For 20 crystals that contain oxygen, the band gaps were calculated with LDA, using SIESTA. The results are given in the table below. The geometries used here come from a relaxation carried out beforehand with PBE. Unlike the other columns, the mean atomic mass is not calculated but taken from the formula. Calculations of this kind do not show whether all of these crystals can be made, and some of them exist only on paper.

| crystal | structure | band gap (eV) | mean atomic mass (u) |
|---|---|---|---|
| Ba2TaBiO6 | Fm-3m | 2.67 | 76 |
| BaSrHf2O6 | P4/mmm | 3.43 | 68 |
| Sr3Hf2O7 | I4/mmm | 3.46 | 61 |
| AlBiO3 | R3m | 2.38 | 57 |
| In2O3 | C2/m | 0.52 | 56 |
| Sr3Ru2O7 | I4/mmm | 0.00 | 48 |
| Ca9GeSn2O3 | P-3m1 | 0.00 | 48 |
| CoSnO3 | R-3 | 0.00 | 45 |
| Rb2Al2Sb2O7 | P-3m1 | 3.53 | 45 |
| CrWO6 | P4/nmm | 0.00 | 41 |
| Sc2TaNbO8 | Cmmm | 2.02 | 41 |
| Sr2ScNbO6 | P4/mmm | 0.70 | 41 |
| K2TaVO6 | P4mm | 0.00 | 41 |
| TiRuO4 | Cmmm | 0.00 | 35 |
| SrNbAl2O6 | P4/mmm | 0.00 | 33 |
| SrCaTi2O6 | P4/mmm | 1.72 | 32 |
| Cr3NiO6 | R3 | 0.00 | 31 |
| Si2GeO6 | C222 | 4.25 | 25 |
| Mg4NbAlO8 | I-4 | 3.38 | 25 |
| SiO2 | P3_221 | 5.52 | 20 |

No clear connection between the mean atomic mass and the band gap can be seen among these crystals.